In the following table, 11 point defects in crystals that contain thallium are compared by their maximum shift of a host atom, outward shift of the neighbours and defect formation energy, each value calculated with PET-OMat-S in UPET 0.3.1.

| crystal | crystal structure | defect | max. shift of a host atom (Å) | mean outward shift of neighbours (Å) | defect formation energy (eV) |
|---|---|---|---|---|---|
| Mg17Al6Tl6 | C2 | Mg vacancy (site 7 of 9), cell of 28 atoms | 2.46 | -0.18 | 0.119 |
| RbTl5BrCl5 | Pmmm | Br-on-Cl antisite (site 1 of 3), cell of 24 atoms | 0.07 | 0.07 | 0.355 |
| Tl2Pt | I4/mcm | Tl-on-Pt antisite, cell of 24 atoms | 0.16 | 0.13 | 0.854 |
| TlPd3 | I4/mmm | Tl-on-Pd antisite (site 3 of 3), cell of 32 atoms | 0.15 | 0.04 | 1.205 |
| TlBiS2 | R-3m | Bi-on-Tl antisite, +1.5% biaxial strain in the (0001) plane, cell of 28 atoms | 0.27 | -0.26 | 1.349 |
| TlI | CsCl type | I vacancy, cell of 31 atoms | 0.22 | 0.13 | 1.440 |
| Tl3AsSe3 | R3m | As-on-Tl antisite, cell of 28 atoms | 0.40 | -0.06 | 1.617 |
| InTlN2 | P3m1 | Tl-on-In antisite (site 2 of 2), cell of 32 atoms | 0.09 | 0.07 | 1.650 |
| TlNi2S2 | I4/mmm | Tl-on-Ni antisite, cell of 25 atoms | 0.46 | 0.45 | 2.046 |
| Ti6AlTlN2 | Fm-3m | Al vacancy, cell of 39 atoms | 0.07 | 0.07 | 2.846 |
| Tl2WCl6 | Fm-3m | W-on-Tl antisite, cell of 36 atoms | 0.17 | -0.16 | 8.130 |

No clear relation between maximum shift of a host atom and outward shift of the neighbours appears in this table.